### Calculated maximum shift of a host atom and gap between filled and empty levels of oxygen vacancies

This table gives the maximum shift of a host atom and gap between filled and empty levels for 16 oxygen vacancies. The values come from calculations with r2SCAN, done in VASP.

| crystal | crystal structure | defect | max. shift of a host atom (Å) | gap between filled and empty levels (eV) |
|---|---|---|---|---|
| SiO2 | Fddd | O vacancy (site 2 of 2), cell of 35 atoms | 0.28 | 5.9 |
| Zr2HfTiO8 | Cmm2 | O vacancy (site 2 of 4), cell of 23 atoms | 0.17 | 0.5 |
| BaMo2Se2O11 | Cmc2_1 | O vacancy (site 2 of 6), cell of 31 atoms | 0.24 | 0.5 |
| MgZn2Cd3O6 | P3m1 | O vacancy (site 5 of 6), cell of 35 atoms | 0.31 | 0.9 |
| ZnAl2O4 | spinel | O vacancy, cell of 27 atoms | 0.45 | 3.1 |
| Hf2TiSiO8 | Cmm2 | O vacancy (site 3 of 4), cell of 23 atoms | 0.63 | 0.5 |
| MgZn2O3 | P-3m1 | O vacancy (next to 6 Zn), cell of 23 atoms | 0.44 | 1.7 |
| SiGeSn2O8 | C2 | O vacancy (site 1 of 4), cell of 23 atoms | 0.44 | 3.3 |
| YPO4 | I4_1/amd | O vacancy, cell of 35 atoms | 0.16 | 4.6 |
| Rb3TaO8 | I-42m | O vacancy (site 1 of 2), cell of 23 atoms | 0.80 | 3.7 |
| CaCO3 | R-3c | O vacancy, cell of 29 atoms | 0.36 | 3.7 |
| MgCO3 | R-3c | O vacancy, cell of 39 atoms | 0.17 | 3.8 |
| AlAgO2 | R-3m | O vacancy, cell of 27 atoms | 0.52 | 1.1 |
| Ta2O5 | C2/c | O vacancy (site 1 of 3), cell of 27 atoms | 0.21 | 1.4 |
| AlInO3 | R3c | O vacancy, cell of 39 atoms | 0.41 | 2.1 |
| Mg3In2SiO8 | Cm | O vacancy (site 6 of 8), cell of 27 atoms | 0.49 | 1.7 |

The maximum shift of a host atom is largest for the O vacancy in Rb3TaO8, with 0.80 Å. It is smallest for the O vacancy in YPO4, with 0.16 Å. For these crystals, the maximum shift of a host atom and the gap between filled and empty levels appear unrelated.